## Crystals that contain oxygen: band gaps

For 11 crystals that contain oxygen, band gaps were calculated with revPBE using PySCF. The results are tabulated below. Structural relaxation preceded these calculations and was done with PBEsol. The mean atomic mass is derived from the formula rather than computed. revPBE usually gives band gaps smaller than those measured.

| crystal | structure | mean atomic mass (u) | band gap (eV) |
|---|---|---|---|
| SiO2 | P4_12_12 | 20.03 | 7.0 |
| SiO2 | P3_121 | 20.03 | 6.4 |
| SiO2 | I4_1/amd | 20.03 | 6.0 |
| SiO2 | rutile | 20.03 | 5.3 |
| TiO2 | P3_221 | 26.62 | 3.4 |
| BaO2 | Cmcm | 56.44 | 2.7 |
| ZrO | rock salt | 53.61 | 0.0 |
| Ba2HgTeO6 | Fm-3m | 69.88 | 0.0 |
| LaO | rock salt | 77.45 | 0.0 |
| ZnCuO2 | P3m1 | 40.23 | 0.0 |
| NbPb2PO6 | Pmm2 | 63.43 | 0.0 |

Separating the 4 crystals that contain silicon gives a mean band gap of 6.2 eV for them and 0.9 eV for the rest. Crystals with a higher mean atomic mass mostly have a smaller band gap. One exception is BaO2 compared with ZnCuO2: its mean atomic mass is higher (56.44 u against 40.23 u), but its band gap is larger (2.7 eV against 0.0 eV).